# Calculated minimum direct gap, ionisation energy and electron affinity for films with (11-20) faces

Below you will find 16 films with (11-20) faces. Their minimum direct gap, ionisation energy and electron affinity were calculated with r2SCAN, and VASP 6.6.1 was the program used. These calculations start from structures that had already been relaxed with PBEsol.

```
crystal,crystal structure,film,minimum direct gap (eV),ionisation energy (eV),electron affinity (eV)
NaBiS2(11-20),R-3m,6.0 Å,0.66,4.58,3.9
GeTe(11-20),R3m,12.5 Å,0.71,4.75,4.0
GaBSb2(11-20),R3m,8.0 Å,0.85,4.81,4.4
In2PN(11-20),R3m,7.6 Å,0.90,5.35,4.5
TiSiC2(11-20),P3m1,6.5 Å,1.06,4.38,3.3
K3Ag2Bi5S10(11-20),–,"10 Å, Ag at the surface",1.07,5.43,4.4
Mg3P2(11-20),P-3m1,6.2 Å,1.12,4.77,3.7
B2PN(11-20),R3m,7.2 Å,1.12,5.15,4.7
Pb2TeS(11-20),R-3m,8.7 Å,1.43,4.88,3.5
SrCd2Sb2(11-20),P-3m1,4.7 Å,1.61,4.58,3.0
MgZnTe2(11-20),R3m,11.0 Å,2.47,5.73,3.3
MgO2(11-20),R-3m,4.8 Å,2.58,4.44,1.9
GaAlN2(11-20),–,"8 Å, Ga at the surface",2.60,5.93,3.3
Mg3TeSeS(11-20),P3m1,10.6 Å,2.75,5.82,3.1
MgTe(11-20),wurtzite,20.5 Å,3.26,6.20,2.9
Y2ScAlO6(11-20),P-6m2,7.0 Å,3.70,5.33,1.6
```

Next, compare electron affinity and minimum direct gap. In this table, a larger electron affinity usually goes along with a smaller minimum direct gap. Looking closely, B2PN(11-20) and NaBiS2(11-20) do not fit the pattern. The electron affinity is 4.7 eV for B2PN(11-20) and 3.9 eV for NaBiS2(11-20), while the minimum direct gap is 1.12 eV for B2PN(11-20) and 0.66 eV for NaBiS2(11-20), so the minimum direct gap of B2PN(11-20) is larger. If we average separately, the 5 crystals that contain magnesium reach a mean minimum direct gap of 2.44 eV, and the rest reach 1.43 eV.